Crystals of four elements: minimum direct gaps

Calculations with r2SCANh in VASP 6.6.1 gave the minimum direct gaps shown here. The set covers 13 crystals of four elements. Before these calculations, the geometries were relaxed with r2SCAN. Mean atomic mass is a property of the formula, not an output of the calculations.

| crystal | structure | minimum direct gap (eV) | mean atomic mass (u) |
|---|---|---|---|
| Mg2HfTiO6 | Fm-3m | 2.66 | 37.1 |
| Zn2Cd2TeS3 | P3m1 | 0.48 | 72.4 |
| Mg2Zn2TeS3 | P3m1 | 1.22 | 50.4 |
| Al2In3Sb3As2 | R3m | 0.30 | 91.4 |
| Mg2ZnCdTe4 | Cm | 2.36 | 92.1 |
| ZrSnSe2S2 | Cm | 0.74 | 72.0 |
| AlGa4InP6 | P3m1 | 1.94 | 50.5 |
| AlIn5Sb3As3 | P3m1 | 0.23 | 99.3 |
| Sn2Sb2Te3S2 | Cm | 0.67 | 103.1 |
| Be2GeSnAs4 | I-4 | 1.68 | 63.6 |
| SrHfFe2O6 | R3 | 3.13 | 47.4 |
| Ba2TiSnO6 | Fm-3m | 4.35 | 53.7 |
| KScHf2O6 | I-42m | 4.60 | 53.7 |

Top of the range in minimum direct gap: KScHf2O6, 4.60 eV. Bottom: AlIn5Sb3As3, 0.23 eV. A larger minimum direct gap usually goes with a lower mean atomic mass in this table. Compare Mg2ZnCdTe4 and Mg2Zn2TeS3. Mg2ZnCdTe4 has the larger minimum direct gap, 2.36 eV against 1.22 eV. Its mean atomic mass, 92.1 u, is still higher than the 50.4 u of Mg2Zn2TeS3. Among the 4 crystals that contain oxygen, the mean minimum direct gap is 3.68 eV. Among the others it is 1.07 eV.